Crystals of space group Fm-3m and their density, density of states near the Fermi level and lattice parameter a

We calculated the density, density of states near the Fermi level and lattice parameter a of 6 crystals of space group Fm-3m with PBE+D4 in CP2K. The results are collected in the table below. Unlike the other columns, the mean atomic mass is fixed by the formula and needs no calculation.

```
crystal,density (g/cm³),DOS within 0.2 eV of the Fermi level (states/eV per atom),mean atomic mass (u),a (Å)
CsK3,1.240,0.9,62.6,11.0256
K3Ba,1.498,1.2,63.7,10.4127
Cs2KAgF6,4.284,1.0,52.7,9.3477
Cs2RbAgF6,4.393,1.0,57.3,9.5338
Cs2NaAgF6,4.667,0.9,51.1,8.9910
ZnHg3,12.155,0.3,166.8,7.1438
```

The lattice parameter a is largest for CsK3, at 11.0256 Å, and smallest for ZnHg3, at 7.1438 Å. In general, the density is lower where the lattice parameter a is larger, although there are exceptions. The tendency does not hold for Cs2RbAgF6 and Cs2KAgF6. For Cs2RbAgF6, the lattice parameter a is 9.5338 Å and the density is 4.393 g/cm³. For Cs2KAgF6, they are 9.3477 Å and 4.284 g/cm³. So Cs2RbAgF6 has the larger lattice parameter a but the higher density. The 3 crystals that contain potassium have a mean lattice parameter a of 10.2620 Å. The mean for the other crystals is 8.5562 Å.